Calculated density, lattice parameter a and band gap are given for 9 crystals of space group P-4m2 that contain oxygen. The calculations were done with LDA in the unnamed plane-wave code.

| crystal | density (g/cm³) | a (Å) | band gap (eV) |
|---|---|---|---|
| HfTiO4 | 8.04 | 3.44 | 2.39 |
| Hf3GeO8 | 9.76 | 3.48 | 1.24 |
| HfVO4 | 8.37 | 3.42 | 0.00 |
| ZrTiO4 | 5.58 | 3.45 | 2.38 |
| Hf3TiO8 | 9.53 | 3.49 | 2.34 |
| Zr3HfO8 | 7.47 | 3.55 | 4.04 |
| Hf3SnO8 | 10.03 | 3.54 | 2.68 |
| ZrHf3O8 | 9.78 | 3.54 | 4.26 |
| ZrHfO4 | 8.62 | 3.55 | 4.15 |

In most cases, a larger band gap goes with a larger lattice parameter a. Exceptions may occur. HfTiO4 is an exception. Its band gap is larger than that of Hf3GeO8 (2.39 eV against 1.24 eV). Yet its lattice parameter a, 3.44 Å, is smaller than that of Hf3GeO8, 3.48 Å. The same kind of deviation is also seen when ZrHf3O8 is compared with Zr3HfO8. A larger band gap is computed for ZrHf3O8 (4.26 eV against 4.04 eV). Even so, a smaller lattice parameter a is computed for ZrHf3O8 (3.54 Å) than for Zr3HfO8 (3.55 Å).